## Screening films with (001) faces by band gap and ionisation energy

This screening covered 9 films with (001) faces. Their band gap and ionisation energy were computed with LDA in VASP 6.6.1 and are collected in the table.

```
crystal	crystal structure	film	band gap (eV)	ionisation energy (eV)
LiF(001)	rock salt	13.7 Å	7.15	8.01
MgSiO3(001)	Pnma	7.1 Å	3.47	6.98
CaMoO4(001)	I4_1/a	13.8 Å	3.29	7.64
MgSe(001)	rock salt	10.9 Å	1.95	5.54
Si(001)	diamond	6.8 Å, H-capped	1.52	5.35
ZnSnO3(001)	C2/m	17.4 Å	1.44	8.00
LiBeAs(001)	P4/nmm	18.2 Å	1.02	3.40
PdPtSe2S2(001)	P2_1/c	5.6 Å	0.82	5.36
RuP4(001)	P-1	11.6 Å	0.16	5.18
```

There is a general trend for the ionisation energy and the band gap to rise together, although it does not hold for every crystal. The rule does not hold for every pair. Although ZnSnO3(001) has the higher ionisation energy (8.00 eV, compared with 6.98 eV for MgSiO3(001)), its band gap of 1.44 eV is smaller than the 3.47 eV of MgSiO3(001).